The minimum direct gap and lattice parameter a of crystals of space group P3m1

Below are the minimum direct gap and lattice parameter a of 10 crystals of space group P3m1. None of these numbers comes from experiment. They were all calculated in GPAW 26.7.0 at the SCAN level.

```
crystal	minimum direct gap (eV)	a (Å)
ZnCdTe2	1.08	4.4260
Zn2TeSe	0.95	4.1365
SiGe3	0.25	3.9465
GaBN2	3.59	2.9055
InBN2	1.16	3.0519
ScCuS2	1.79	3.7309
Al3AsP2	2.90	3.9159
B2AsP	2.77	3.2746
Si3Ge	1.02	3.8637
AlBN2	5.64	2.8551
```

Start with the extremes. AlBN2 has the largest minimum direct gap in the table, at 5.64 eV. SiGe3 has the smallest, at 0.25 eV. A rough rule holds in this set. A larger minimum direct gap tends to come with a smaller lattice parameter a. Treat it as a tendency only. The trend does not hold for every pair. Compare Al3AsP2 with InBN2. The minimum direct gap of Al3AsP2 is 2.90 eV, that of InBN2 is 1.16 eV. But the lattice parameter a of Al3AsP2 is larger, at 3.9159 Å against 3.0519 Å. ZnCdTe2 and SiGe3 likewise go against the tendency. With 1.08 eV, ZnCdTe2 has a larger minimum direct gap than SiGe3, which has 0.25 eV. But the lattice parameter a of ZnCdTe2 is larger: 4.4260 Å, compared with 3.9465 Å for SiGe3.